Calculated maximum shift of a host atom, defect formation energy and outward shift of the neighbours of point defects in crystals that contain hafnium

Calculated values of maximum shift of a host atom, defect formation energy and outward shift of the neighbours are given for 9 point defects in crystals that contain hafnium. All calculations were carried out in VASP at the PBE+D3(BJ) level.

```
crystal     crystal structure                                      defect  max. shift of a host atom (Å)  defect formation energy (eV)  mean outward shift of neighbours (Å)
Hf2TeSe2S                P3m1  Se vacancy (site 1 of 2), cell of 23 atoms                          0.037                         3.986                                 0.036
Hf3TeSe3S2               P3m1                Te vacancy, cell of 35 atoms                          0.058                         2.990                                −0.024
HfNCl                    R-3m                Cl vacancy, cell of 23 atoms                          0.069                         4.075                                 0.001
Hf2BrN2Cl                 R3m                Br vacancy, cell of 23 atoms                          0.071                         3.607                                 0.003
ZrHf2Se2S4               C2/m         Se-on-Hf antisite, cell of 27 atoms                          0.094                         5.227                                −0.003
ZrHf3Se8                 P2/m  Hf vacancy (site 3 of 3), cell of 23 atoms                          0.106                         7.028                                −0.054
HfTi4Se10               P-3m1  Ti vacancy (site 2 of 2), cell of 44 atoms                          0.135                         5.866                                −0.109
HfSnSe2S2                P2/m          S-on-Sn antisite, cell of 24 atoms                          0.206                         2.283                                −0.086
Zr2Hf3S10               P-3m1   S vacancy (site 2 of 5), cell of 44 atoms                          0.331                         3.558                                 0.314
```

Among the listed crystals, the defect formation energy of the Hf vacancy in ZrHf3Se8 is highest and that of the S-on-Sn antisite in HfSnSe2S2 is lowest, with 7.028 eV and 2.283 eV respectively. When the crystals are ordered by defect formation energy, the values of the outward shift of the neighbours show no clear trend.

The defects are neutral, and their energies are given for atoms exchanged with the pure elements.